For 12 films with (11-20) faces, band gap, ionisation energy and electron affinity were computed using PBEsol in SIESTA 5.4.2, and the results are collected below. The crystal structures were relaxed beforehand with PBE.

| crystal | crystal structure | film | band gap (eV) | ionisation energy (eV) | electron affinity (eV) |
|---|---|---|---|---|---|
| Mg2SeS(11-20) | P3m1 | 4.1 Å | 3.0 | 6.02 | 2.982 |
| Al2In3As4P(11-20) | R3m | 4.2 Å | 1.8 | 5.34 | 3.506 |
| MgTiO3(11-20) | R-3 | 5.1 Å | 3.1 | 6.66 | 3.533 |
| Ge(11-20) | R-3 | 7.5 Å, H-capped | 1.0 | 4.62 | 3.603 |
| GaAlAs2(11-20) | P3m1 | 4.0 Å | 1.9 | 5.56 | 3.647 |
| Ga4InSb5(11-20) | R3m | 4.5 Å | 1.1 | 4.79 | 3.729 |
| Rb2LiFeF6(11-20) | P-3m1 | 6.1 Å | 1.6 | 5.75 | 4.135 |
| Ga3AlAs4(11-20) | P3m1 | 6.1 Å | 0.9 | 5.31 | 4.397 |
| Ga2In3AsP4(11-20) | R3m | 6.2 Å | 0.6 | 5.15 | 4.568 |
| Al5P3N2(11-20) | R3m | 5.4 Å | 0.6 | 5.18 | 4.569 |
| ZnSnN2(11-20) | R3m | 5.1 Å | 0.2 | 5.09 | 4.880 |
| AlGaO3(11-20) | R-3 | 7.4 Å | 2.1 | 7.07 | 4.940 |

Broadly, where the band gap is larger, the ionisation energy is higher too. Not every pair fits. Ga4InSb5(11-20) has 1.1 eV for the band gap and Al5P3N2(11-20) has 0.6 eV, but the ionisation energy of Ga4InSb5(11-20) (4.79 eV) is lower than that of Al5P3N2(11-20) (5.18 eV).